# Results for point defects in crystals that contain tellurium: maximum shift of a host atom, defect formation energy and outward shift of the neighbours

The table below lists the maximum shift of a host atom, defect formation energy and outward shift of the neighbours of 11 point defects in crystals that contain tellurium, which I calculated with PBEsol in VASP 6.6.1.

| crystal | crystal structure | defect | max. shift of a host atom (Å) | defect formation energy (eV) | mean outward shift of neighbours (Å) |
|---|---|---|---|---|---|
| Zn2TeSe | R3m | Te vacancy, +0.5% biaxial strain in the (0001) plane, cell of 27 atoms | 0.8 | 2.659 | -0.39 |
| ZnHg2Te2Se | Imm2 | Se-on-Hg antisite (next to 4 Te), cell of 30 atoms | 0.3 | 1.517 | 0.02 |
| GeSb2Te4 | R-3m | Te vacancy (next to 3 Sb and 3 Te), cell of 27 atoms | 0.5 | 0.694 | -0.13 |
| AgInTe2 | R-3m | Te-on-Ag antisite, cell of 28 atoms | 0.1 | 0.278 | 0.11 |
| Zn5HgTe6 | P3m1 | Zn-on-Te antisite (site 3 of 6), cell of 36 atoms | 0.1 | 3.340 | -0.09 |
| SnPb4TeSe4 | R3m | Te-on-Se antisite (site 3 of 4), cell of 30 atoms | 0.1 | 0.447 | 0.10 |
| Mo3Te2Se3S | – | Se vacancy (site 2 of 3), sheet, cell of 26 atoms | 0.1 | 2.836 | -0.03 |
| HgCdTe2 | P3m1 | Te vacancy (next to 1 Cd and 3 Hg), cell of 35 atoms | 0.9 | 2.134 | -0.40 |
| Zn5TeSeS3 | Imm2 | Se-on-S antisite (site 2 of 3), cell of 30 atoms | 0.1 | 0.292 | 0.09 |
| Na2Li2TeSe | R3m | Na vacancy (next to 6 Li, 3 Se and 1 Te), cell of 23 atoms | 0.6 | 2.438 | -0.21 |
| TaNbTe8 | P422 | Ta-on-Nb antisite, cell of 40 atoms | 0.1 | 0.397 | 0.00 |

Crystals with a larger maximum shift of a host atom mostly had a smaller outward shift of the neighbours. This did not hold for the Se-on-Hg antisite in ZnHg2Te2Se compared with the Zn-on-Te antisite in Zn5HgTe6. With a larger maximum shift of a host atom of 0.3 Å against 0.1 Å, the Se-on-Hg antisite in ZnHg2Te2Se still had a larger outward shift of the neighbours, 0.02 Å against -0.09 Å. The outward shift of the neighbours ranged from -0.40 Å for the Te vacancy in HgCdTe2 up to 0.11 Å for the Te-on-Ag antisite in AgInTe2. All defects were treated as neutral, with energies referenced to exchanging atoms with the pure elements.